Below are minimum direct gaps of 6 crystals of space group I-4. The values come from PBEsol+SOC calculations run in GPAW 26.7.0. Geometry came from a prior HSE06 relaxation. Mean atomic mass follows directly from composition and needs no calculation.

```
crystal     minimum direct gap (eV)  mean atomic mass (u)
GeSnSe4                         1.4                    85
AlGaAg2Se4                      0.6                    79
Al4InSb4P                       1.1                    74
InB4Sb4P                        1.1                    68
AlGaCu2Se4                      0.4                    67
Li2AlGaSe4                      2.4                    53
```

At the top of the minimum direct gap range is Li2AlGaSe4 with 2.4 eV. At the bottom is AlGaCu2Se4 with 0.4 eV. The table gives no clear connection between mean atomic mass and minimum direct gap.